### Calculated lattice parameter a and density for crystals of the Cu3Au type

For 10 crystals of the Cu3Au type, the lattice parameter a and density below were calculated with PBE+D3(BJ) in VASP. Unlike the other columns, the mean atomic mass follows directly from the formula.

| crystal | a (Å) | density (g/cm³) | mean atomic mass (u) |
|---|---|---|---|
| AgAu3 | 4.089 | 16.96 | 174.7 |
| InAg3 | 4.158 | 10.13 | 109.6 |
| GdIn3 | 4.595 | 8.59 | 125.4 |
| InSb3 | 4.731 | 7.53 | 120.0 |
| In3As | 4.605 | 7.13 | 104.8 |
| La3In | 4.984 | 7.13 | 132.9 |
| ScGa3 | 4.052 | 6.34 | 63.5 |
| S3O | 3.712 | 3.64 | 28.0 |
| TiAl3 | 3.924 | 3.54 | 32.2 |
| ScAl3 | 4.049 | 3.15 | 31.5 |

Mean atomic mass and density mostly rise together here. La3In runs against this: its mean atomic mass is higher than that of InAg3 (132.9 u against 109.6 u), but its density is lower (7.13 g/cm³ against 10.13 g/cm³). Despite heavier atoms, La3In has the lower density. Each atom occupies 30.9 Å³ against 18.0 Å³ for InAg3, and since density is mean atomic mass over volume per atom, the larger volume explains the result.